Calculated elastic constant C11, mean nearest-neighbour distance, Poisson's ratio and elastic constant C13 of crystals that contain magnesium

The following table summarizes the elastic constant C11, mean nearest-neighbour distance, Poisson's ratio and elastic constant C13 of 6 crystals that contain magnesium, as calculated with SevenNet at the SevenNet-l3i5 level.

| crystal | structure | C11 (GPa) | mean nearest-neighbour distance (Å) | Poisson's ratio | C13 (GPa) |
|---|---|---|---|---|---|
| Mg2ZnCdO4 | R3m | 241 | 2.172 | 0.3084 | 96 |
| MgAlSi | P4/nmm | 76 | 2.666 | 0.4542 | 50 |
| MgTiInC | P-6m2 | 154 | 2.408 | 0.3227 | 30 |
| MgZn3Cd2O6 | R3 | 152 | 2.028 | 0.3717 | 85 |
| MgHg2S3 | P3m1 | 73 | 2.534 | 0.3601 | 34 |
| Mg4ZnO5 | R-3m | 277 | 2.127 | 0.2534 | 74 |

The highest Poisson's ratio in the table is found for MgAlSi (0.4542), and the lowest for Mg4ZnO5 (0.2534). A higher Poisson's ratio is generally accompanied by a lower elastic constant C11, although the trend is not strict. An exception is found for MgAlSi and MgHg2S3. The Poisson's ratio of MgAlSi is higher (0.4542 against 0.3601), yet its elastic constant C11 is higher (76 GPa against 73 GPa).